Computed band gap and ionisation energy for films with (11-20) faces that contain phosphorus

The 12 films with (11-20) faces that contain phosphorus in the table below were treated with LDA in GPAW, and their calculated band gap and ionisation energy are listed. Prior to these calculations, all structures were relaxed with r2SCAN.

```
crystal,crystal structure,film,band gap (eV),ionisation energy (eV)
Ba2TlPCl2(11-20),P-6m2,8.9 Å,0.41,3.146
Ca2PI(11-20),R-3m,8.6 Å,1.35,4.072
Al2PN(11-20),R3m,8.7 Å,0.72,5.154
AlGeP(11-20),P3m1,3.9 Å,1.11,5.332
GaInP2(11-20),R3m,8.0 Å,1.28,5.506
AlGaAsP(11-20),P3m1,9.8 Å,1.37,5.522
AlGa2AsP2(11-20),P3m1,7.9 Å,1.15,5.551
GaAlP2(11-20),P3m1,9.6 Å,1.64,5.787
AlP(11-20),wurtzite,15.4 Å,1.80,5.824
GaBP2(11-20),R3m,3.5 Å,1.48,5.841
Cd2PCl(11-20),P3m1,4.3 Å,1.72,5.894
Al2AsP(11-20),R3m,3.9 Å,2.11,6.053
```

At 6.053 eV, the ionisation energy of Al2AsP(11-20) is the highest in the set. The lowest value, 3.146 eV, belongs to Ba2TlPCl2(11-20). The ionisation energy and the band gap broadly increase together across the table. The comparison of AlGeP(11-20) with Ca2PI(11-20) runs counter to this trend. Although AlGeP(11-20) has the higher ionisation energy of the two (5.332 eV against 4.072 eV), its band gap is smaller (1.11 eV against 1.35 eV).